## Crystals of space group P422, calculated density, lattice parameter c, mean nearest-neighbour distance and formation energy

Listed below are 12 crystals of space group P422 together with their density, lattice parameter c, mean nearest-neighbour distance and formation energy. All values were calculated with MACE-MPA-0 using MACE.

```
crystal,density (g/cm³),c (Å),mean nearest-neighbour distance (Å),formation energy (eV/atom)
HfTi2NbO8,6.5,4.9000,1.944,-3.112
ZrHfNb2O8,7.2,5.1021,2.028,-3.022
TaNbS8,4.6,6.1779,2.300,-0.547
HfWS8,5.3,6.3141,2.315,-0.522
ZrHfTi2S8,4.4,6.0118,2.407,-1.146
Ta8B3C,15.2,5.0237,2.452,-0.417
CoNiW8Si2,16.1,4.8311,2.472,-0.097
HfWSe8,7.0,6.4795,2.576,-0.479
Mn2In8CuAg,7.7,5.6654,2.823,0.048
TiWTe8,7.1,6.6646,2.839,-0.248
ZrWTe8,7.1,6.8445,2.858,-0.338
HfWTe8,7.6,6.7968,2.860,-0.298
```

The formation energy of Mn2In8CuAg, 0.048 eV/atom, is the highest value in the table. At the other end, −3.112 eV/atom is obtained for HfTi2NbO8. Crystals with a larger mean nearest-neighbour distance tend to have a higher formation energy as well. This does not hold for every pair. ZrWTe8 has a larger mean nearest-neighbour distance than CoNiW8Si2 (2.858 Å against 2.472 Å), but a lower formation energy (−0.338 eV/atom against −0.097 eV/atom). The formation energy does not follow a single direction down the group (TiWTe8 −0.248 eV/atom, ZrWTe8 −0.338 eV/atom, HfWTe8 −0.298 eV/atom). It should be kept in mind that some of these crystals exist only on paper. Calculations of this kind do not establish whether they can be made.